# Elastic constant C12 and Young's modulus across crystals that contain iodine

For 11 crystals that contain iodine, the elastic constant C12 and Young's modulus were calculated with SevenNet-0+D3(BJ), using SevenNet 0.13.0. The results are collected in the table that follows.

| crystal | structure | C12 (GPa) | Young's modulus (GPa) |
|---|---|---|---|
| Li6PIO5 | F-43m | 41 | 80.46 |
| CaZrI2O2 | P4mm | 35 | 57.96 |
| SrZrI2O2 | P4mm | 33 | 57.95 |
| ZrPbI2O2 | P4mm | 42 | 54.99 |
| BaZrI2O2 | P4mm | 33 | 49.29 |
| LaBiI2O2 | P4mm | 31 | 44.93 |
| CsBaI3 | cubic perovskite | 16 | 21.61 |
| MgI2 | CdI2 type | 16 | 19.66 |
| CdI2 | R-3m | 17 | 19.24 |
| Sc2I3Br3 | R3 | 9 | 16.21 |
| CsPbI3 | cubic perovskite | 6 | 14.63 |

The spread in elastic constant C12 is bounded by CsPbI3, at 6 GPa, and ZrPbI2O2, at 42 GPa. There is a general tendency for the Young's modulus to be higher where the elastic constant C12 is higher.

The trend fails for ZrPbI2O2 against CaZrI2O2: ZrPbI2O2 leads in elastic constant C12 (42 GPa against 35 GPa), but its Young's modulus is lower (54.99 GPa against 57.96 GPa). For the 6 members of the table that contain oxygen, the mean elastic constant C12 comes to 36 GPa. The other crystals reach a mean of 13 GPa.